Below we give the formation energy, elastic constant C11, elastic constant C13 and minimum optical phonon frequency for 6 crystals that contain nitrogen, as calculated with PET-OMAD-S in UPET.

<table>
<tr><th>crystal</th><th>formation energy (eV/atom)</th><th>C11 (GPa)</th><th>C13 (GPa)</th><th>min. optical phonon at Γ (cm⁻¹)</th></tr>
<tr><td>Li3TlH8N4 (I-4)</td><td>−0.4279</td><td>32.1</td><td>10.36</td><td>16.49</td></tr>
<tr><td>AlSbPN (R3m)</td><td>−0.2362</td><td>182.0</td><td>26.66</td><td>74.08</td></tr>
<tr><td>ZnSnAsN (R3m)</td><td>0.1478</td><td>97.0</td><td>64.48</td><td>63.73</td></tr>
<tr><td>NbAlN (P4/nmm)</td><td>−0.6966</td><td>366.4</td><td>78.17</td><td>84.75</td></tr>
<tr><td>Sc4InN5 (I4/m)</td><td>−1.6200</td><td>366.4</td><td>113.38</td><td>167.64</td></tr>
<tr><td>ZrHfMo4N6 (P312)</td><td>−0.9246</td><td>462.5</td><td>201.74</td><td>121.82</td></tr>
</table>

The highest formation energy belongs to ZnSnAsN (0.1478 eV/atom) and the lowest formation energy to Sc4InN5 (−1.6200 eV/atom). A higher formation energy mostly goes with a lower minimum optical phonon frequency in this set. Compared with Li3TlH8N4, AlSbPN has a higher formation energy (−0.2362 eV/atom against −0.4279 eV/atom), yet a higher minimum optical phonon frequency (74.08 cm⁻¹ against 16.49 cm⁻¹), contrary to the trend. These results say nothing about whether all the crystals can be made, and several of them are so far only hypothetical.